Formation energy and net spin moment per atom of crystals that contain aluminium

For 6 crystals that contain aluminium, the formation energy and net spin moment per atom were calculated with PBEsol. The calculations were done in Quantum ESPRESSO 7.5. The table shows the results. Unlike the other values, the mean atomic mass is not a result of the calculations. It is taken from the formula.

```
crystal            formation energy (eV/atom)  mean atomic mass (u)  net moment per atom (μB)
Li3TiAl2O6 (C2/m)                      -2.697                    18                      0.08
VAlO3 (Pnma)                           -2.566                    25                      0.40
Cr2AlGaO6 (R3)                         -2.219                    30                      0.60
Al7Co (P-6m2)                          -0.053                    31                      0.05
Mn3Al4 (Immm)                          -0.053                    39                      0.95
AlCo (WC type)                         -0.311                    43                      0.31
```

In most cases, a higher mean atomic mass goes with a higher formation energy. Comparing AlCo and Al7Co shows an exception. The mean atomic mass is higher for AlCo (43 u) than for Al7Co (31 u). The formation energy, however, is lower for AlCo (-0.311 eV/atom) than for Al7Co (-0.053 eV/atom). A mean formation energy of -2.494 eV/atom is found for the 3 crystals that contain oxygen. The remaining crystals give a mean of -0.139 eV/atom.